### Calculated minimum direct gaps of crystals of space group C2

This table lists the minimum direct gaps of 9 crystals of space group C2, calculated with PBE in GPAW 26.7.0. The mean atomic mass isn't a calculated result. It follows directly from the formula.

```
crystal       minimum direct gap (eV)  mean atomic mass (u)
MgTi2Hg3Se8                     0.611                    97
CdHgS2                          0.858                    94
GaAlAs2                         0.932                    62
Al2Cu2SbPCl2                    1.574                    51
Si2GeSn3N8                      1.023                    43
Al3BiAs2O12                     1.946                    35
Ti3GeO8                         3.518                    29
MgSi2SnO7                       3.390                    28
TiSi3O8                         4.414                    22
```

Crystals with a higher mean atomic mass tend to have a smaller minimum direct gap. Not every pair fits. The mean atomic mass of Al2Cu2SbPCl2 is higher than that of Si2GeSn3N8 (51 u against 43 u), and still the minimum direct gap of Al2Cu2SbPCl2 is larger (1.574 eV against 1.023 eV). For the 4 crystals that contain oxygen, the mean minimum direct gap comes to 3.317 eV. The remaining crystals average 1.000 eV. At 4.414 eV, the minimum direct gap of TiSi3O8 is the largest minimum direct gap here. The smallest minimum direct gap is that of MgTi2Hg3Se8, at 0.611 eV.